Values of minimum direct gaps for 11 crystals that contain scandium are given below. They were calculated with SIESTA at the optB88-vdW level. The geometries used here come from a prior PBEsol relaxation. The mean atomic mass needs no calculation. It is fixed by the formula.

| crystal | structure | mean atomic mass (u) | minimum direct gap (eV) |
|---|---|---|---|
| ScTaPb2O6 | Pmm2 | 74 | 2.836 |
| ScPb2SbO6 | P4/mmm | 68 | 2.240 |
| ScHf2AlO7 | C2 | 49 | 4.117 |
| ScZr2CuO6 | I-42m | 39 | 1.274 |
| Sc3InN4 | Pmmm | 38 | 0.723 |
| NaScZr2O6 | I-42m | 35 | 3.204 |
| YScAlN3 | I4mm | 34 | 0.507 |
| Sc3GaN4 | Pmmm | 33 | 0.520 |
| Sc3Al2N5 | I4/mmm | 26 | 0.316 |
| Sc2TiSiO7 | Cm | 25 | 4.184 |
| ScAl3N4 | Cm | 23 | 4.014 |

For these crystals, the minimum direct gap and the mean atomic mass appear unrelated. ScHf2AlO7 and Sc2TiSiO7 are close in minimum direct gap (4.117 eV, 4.184 eV) but not in mean atomic mass (49 u, 25 u).